Listed below are 9 films that contain silicon together with their surface energy relative to the bulk and H2, electron affinity and minimum direct gap. Each value is the result of a PBE calculation performed in Quantum ESPRESSO.

```
crystal       crystal structure              film  surface energy against bulk and H2 (J/m²)  electron affinity (eV)  minimum direct gap (eV)
Si7Ge(010)                 Cmm2  19.0 Å, H-capped                                      0.410                     3.9                      0.6
SiGe5(010)                 Imm2  12.1 Å, H-capped                                      0.328                     3.8                      1.0
Si2Ge(100)                 C2/m  11.8 Å, H-capped                                      0.200                     3.6                      1.0
Si5Ge(100)                 Imm2   7.8 Å, H-capped                                      0.137                     3.5                      1.2
SiSn(11-20)                P3m1   6.4 Å, H-capped                                      0.117                     3.5                      1.3
SiGe2(100)                I-4m2   6.0 Å, H-capped                                      0.223                     3.2                      1.5
SiGe(010)                  Pmm2   5.9 Å, H-capped                                      0.214                     3.2                      1.6
SiC(110)            zinc blende  18.6 Å, H-capped                                     −0.101                     3.5                      1.6
Si3Sn(11-20)               P3m1   6.1 Å, H-capped                                      0.116                     3.1                      2.4
```

As a rule, the crystals whose surface energy relative to the bulk and H2 is higher are those whose minimum direct gap is smaller. The tendency is not without exceptions. The tendency does not hold for SiGe(010) and SiSn(11-20): with 0.214 J/m² the surface energy relative to the bulk and H2 of SiGe(010) is higher than the 0.117 J/m² of SiSn(11-20), while the minimum direct gap of SiGe(010), 1.6 eV, is larger than that of SiSn(11-20), 1.3 eV. For SiSn(11-20) and Si3Sn(11-20), the surface energy relative to the bulk and H2 values of 0.117 J/m² and 0.116 J/m² are nearly equal, whereas the minimum direct gap values of 1.3 eV and 2.4 eV are not.